Calculated basal-plane product of resistivity and mean free path, Drude plasma energy and formation energy of crystals of space group R3m

The table below lists the basal-plane product of resistivity and mean free path, Drude plasma energy and formation energy of 10 crystals of space group R3m, as calculated with PBE in VASP. The mean atomic mass is not a calculated result. It follows directly from the chemical formula.

```
crystal,mean atomic mass (u),basal-plane product of resistivity and mean free path (×10⁻¹⁶ Ω m²),Drude plasma energy (eV),formation energy (eV/atom)
HfNbCN,74.35,7.84,6.3,-1.15
TiVC,36.94,9.94,4.1,-0.56
TiVMoC2,43.76,14.21,4.1,-0.52
TiMoC,51.94,14.76,3.3,-0.44
TiWC,81.24,14.76,3.0,-0.40
TiCrC,37.29,10.86,3.4,-0.38
VWPC,69.44,10.94,4.0,-0.33
WMoN,97.93,9.73,4.5,-0.18
AlCu3Pt,82.54,7.46,6.5,-0.12
Al2CoCu,44.11,9.51,5.5,-0.02
```

For most pairs of crystals in the table, the one whose Drude plasma energy is higher has the smaller basal-plane product of resistivity and mean free path. The tendency does not hold for TiVMoC2 and TiCrC. Here the crystal with the higher Drude plasma energy is TiVMoC2 (4.1 eV against 3.4 eV), but the basal-plane product of resistivity and mean free path of TiVMoC2 (14.21 ×10⁻¹⁶ Ω m²) is larger than that of TiCrC (10.86 ×10⁻¹⁶ Ω m²). The highest Drude plasma energy in this set belongs to AlCu3Pt (6.5 eV), and the lowest Drude plasma energy belongs to TiWC (3.0 eV).